Calculated values of volume per atom and density of states near the Fermi level are given for 14 crystals of space group F222. The calculations used r2SCAN in VASP 6.6.1. Mean atomic masses are taken from the formulae, not from the calculations.

```
crystal     mean atomic mass (u)  volume per atom (Å³)  DOS within 0.2 eV of the Fermi level (states/eV per atom)
TiNbSi4                       42                 14.29                                                      0.242
TiNbSi2Ge2                    57                 15.13                                                      0.261
TiTaSi2Ge2                    72                 15.08                                                      0.270
HfSiGe                        93                 16.73                                                      0.290
TiVSi4                        35                 13.21                                                      0.312
TiTaGe4                       87                 15.99                                                      0.318
TiVSi2Ge2                     50                 14.15                                                      0.322
HfTiSi4                       56                 15.04                                                      0.324
TiNbGe4                       72                 16.09                                                      0.326
HfTiSi2Ge2                    71                 15.89                                                      0.330
ZrTiSi4                       42                 15.36                                                      0.330
TiMoSi2Ge2                    58                 14.60                                                      0.388
TiVGe4                        65                 15.17                                                      0.408
VSiGe                         51                 13.50                                                      0.516
```

- On the whole, the volume per atom rises with the mean atomic mass.
- For TiMoSi2Ge2 and ZrTiSi4 the order is different: TiMoSi2Ge2 has the higher mean atomic mass (58 u versus 42 u), while its volume per atom (14.60 Å³) is smaller than that of ZrTiSi4 (15.36 Å³).
- Down one group of the periodic table, the volume per atom follows no single direction: TiVGe4 15.17 Å³, TiNbGe4 16.09 Å³, TiTaGe4 15.99 Å³.